### Computed maximum shift of a host atom, maximum atomic spin moment and outward shift of the neighbours for point defects in crystals that contain aluminium

Using VASP at the PBE level, the maximum shift of a host atom, maximum atomic spin moment and outward shift of the neighbours were worked out for 10 point defects in crystals that contain aluminium, as the table shows.

```
crystal     crystal structure                                                                         defect  max. shift of a host atom (Å)  max. spin moment of an atom (μB)  mean outward shift of neighbours (Å)
CrAl3O6                    R3                                     Al vacancy (site 3 of 3), cell of 39 atoms                          0.202                              2.73                                   0.2
MnAlFe2               Heusler                                            Fe-on-Mn antisite, cell of 32 atoms                          0.004                              2.36                                   0.0
Hf2VAlO8                  I-4                               V-on-Hf antisite (site 1 of 2), cell of 24 atoms                          0.210                              0.85                                   0.0
Al3Ga2InN6                 Cm                                     Al vacancy (site 1 of 3), cell of 35 atoms                          0.291                              0.44                                   0.2
Al3GaO6                   R-3                                     Al vacancy (site 2 of 2), cell of 39 atoms                          0.216                              0.42                                   0.2
LuAl3O6                    R3                                                   Lu vacancy, cell of 39 atoms                          0.237                              0.40                                   0.1
Al2CdTe4                  I-4                              Te-on-Al antisite (site 1 of 2), cell of 35 atoms                          0.434                              0.22                                   0.4
ScAl3N4                  Pmm2                            N vacancy (next to 3 Al and 1 Sc), cell of 31 atoms                          0.105                              0.18                                   0.0
Al2AsP                    R3m  Al-on-As antisite, +1.2% biaxial strain in the (0001) plane, cell of 28 atoms                          0.114                              0.15                                   0.1
AlN                  wurtzite          N vacancy, −1.5% biaxial strain in the (0001) plane, cell of 35 atoms                          0.082                              0.09                                   0.0
```

At one end of the range was the Al vacancy in CrAl3O6, with a maximum atomic spin moment of 2.73 μB. At the other was the N vacancy in AlN, with 0.09 μB. Knowing the outward shift of the neighbours of a crystal here said little about its maximum atomic spin moment.